**Computed formation energy and mean nearest-neighbour distance of selected crystals of two elements**

The formation energy and mean nearest-neighbour distance of 9 crystals of two elements were obtained from PBE calculations performed with VASP and are collected in the table.

```
crystal   structure  formation energy (eV/atom)  mean nearest-neighbour distance (Å)
SiSn     I2_12_12_1                        0.13                                 2.52
La5Sn3     P6_3/mcm                       −0.70                                 3.31
Al2Mo        I4/mmm                       −0.10                                 2.69
SrHg      CsCl type                       −0.54                                 3.48
Y2Zn17         R-3m                       −0.24                                 2.63
CuPt      CsCl type                       −0.10                                 2.62
PdSe      NiAs type                       −0.27                                 2.66
AgCl      CsCl type                       −0.30                                 2.97
Ti3Al        I4/mmm                       −0.25                                 2.81
```

Among the crystals listed, the mean nearest-neighbour distance is largest for SrHg, at 3.48 Å, and smallest for SiSn, at 2.52 Å. A tendency is observed for the mean nearest-neighbour distance to be smaller where the formation energy is higher. Not every pair fits. For Al2Mo the formation energy is −0.10 eV/atom and the mean nearest-neighbour distance is 2.69 Å. For Y2Zn17 they are −0.24 eV/atom and 2.63 Å. The mean nearest-neighbour distance of Al2Mo is larger, although its formation energy is higher.